# Calculated electronic permittivity, static permittivity and c-axis lattice thermal conductivity at 300 K for crystals of space group P-3m1

Calculated with PBEsol in the unnamed code: electronic permittivity, static permittivity and c-axis lattice thermal conductivity at 300 K for 6 crystals of space group P-3m1.

| crystal | electronic relative permittivity | static relative permittivity | c-axis lattice thermal conductivity at 300 K (W/(m K)) |
|---|---|---|---|
| Sr3SeS2 | 5.04 | 11.53 | 6.8 |
| Ba3Zr2TiO9 | 5.41 | 96.53 | 5.0 |
| La2O3 | 4.89 | 26.59 | 3.7 |
| Ba3HfSn2O9 | 4.67 | 24.85 | 4.6 |
| Ba3SeS2 | 5.17 | 14.45 | 4.3 |
| Ba3TiSn2O9 | 5.16 | 31.64 | 5.4 |

Here electronic permittivity says little about c-axis lattice thermal conductivity at 300 K. Of all entries, Sr3SeS2 has the highest c-axis lattice thermal conductivity at 300 K, 6.8 W/(m K), and La2O3 the lowest c-axis lattice thermal conductivity at 300 K, 3.7 W/(m K). Whether each crystal can be made is not shown by calculations of this kind, and some are known only on paper.